The table below lists the formation energy and density of 9 crystals of space group Pa-3, as calculated with r2SCAN in VASP.

| crystal | formation energy (eV/atom) | density (g/cm³) |
|---|---|---|
| PtAs2 | -0.6068 | 10.56 |
| SiN2 | -0.6778 | 4.25 |
| GeN2 | 0.1381 | 6.51 |
| WP2 | 0.3848 | 7.88 |
| WSb2 | 0.8447 | 9.51 |
| CoP2 | -0.2822 | 5.07 |
| MgTe2 | -0.7119 | 5.24 |
| CuS2 | -0.2104 | 4.38 |
| PbO2 | -0.9671 | 10.22 |

Within this set of crystals, the density does not appear to depend on the formation energy in any systematic way. Of the crystals listed, PtAs2 has the highest density, at 10.56 g/cm³, and SiN2 the lowest density, at 4.25 g/cm³.